**Crystals with the antifluorite structure and their lattice parameter a, formation energy and bulk modulus**

Listed here are 8 crystals with the antifluorite structure with their lattice parameter a, formation energy and bulk modulus, each obtained from a vdW-DF-cx calculation in SIESTA 5.4.2.

```
crystal,a (Å),formation energy (eV/atom),bulk modulus (GPa)
Mg2Pb,6.89,-0.0618,41.61
Mg2Sn,6.80,-0.2091,43.18
In2Si,6.73,0.2388,46.38
Mg2Ge,6.43,-0.3011,52.31
Mg2Si,6.39,-0.1641,58.63
Rh2Bi,6.20,0.3497,136.36
Rh2Sb,6.03,-0.0858,163.16
Rh2P,5.52,-0.6946,239.62
```

Sorted by lattice parameter a, the crystals fall in exactly the reverse order of that by bulk modulus. On average, the bulk modulus comes to 179.71 GPa for the 3 crystals that contain rhodium, against 48.42 GPa for the rest. Going down the group in Mg2Si 58.63 GPa, Mg2Ge 52.31 GPa, Mg2Sn 43.18 GPa, Mg2Pb 41.61 GPa, the bulk modulus decreases every time.